**Calculation of ionisation energy and mean nearest-neighbour distance for films with (010) faces that contain arsenic**

Calculated values of the ionisation energy and mean nearest-neighbour distance are reported here for 11 films with (010) faces that contain arsenic. All calculations were carried out in GPAW 26.7.0 at the PBE level.

```
crystal          crystal structure    film  ionisation energy (eV)  mean nearest-neighbour distance (Å)
In3SbAsP(010)                   Cm   4.4 Å                     5.1                               2.5934
AlGa2Sb2As(010)               Imm2   6.4 Å                     4.7                               2.5888
Nb2AsP(010)                     Pc  14.5 Å                     4.1                               2.5320
Ga3SbAs2(010)                 Imm2   6.3 Å                     4.6                               2.5310
Ga5Sb2As3(010)                  Cm   6.3 Å                     4.8                               2.5298
Al2GaAs3(010)                 Imm2   6.1 Å                     5.2                               2.4744
Ta2AsP(010)                   Imm2   3.4 Å                     4.8                               2.4652
Al2In3As4P(010)                 Cm   4.2 Å                     5.4                               2.4577
ZnSnAsP(010)                    Cc  12.3 Å                     5.0                               2.4466
AlGa4As5(010)                   Cm   4.1 Å                     5.3                               2.4340
Al4InAs2P3(010)                 Cm   4.0 Å                     5.7                               2.3595
```

Of all entries, Al4InAs2P3(010) has the highest ionisation energy, at 5.7 eV, while Nb2AsP(010) has the lowest, at 4.1 eV. Crystals with a higher ionisation energy tend to have a smaller mean nearest-neighbour distance. One exception is given by In3SbAsP(010), whose ionisation energy (5.1 eV) is higher than that of Ga3SbAs2(010) (4.6 eV) while its mean nearest-neighbour distance (2.5934 Å) is larger than that of Ga3SbAs2(010) (2.5310 Å). Averaged over the 3 crystals that contain indium, the ionisation energy is 5.4 eV, while the remaining crystals average 4.8 eV.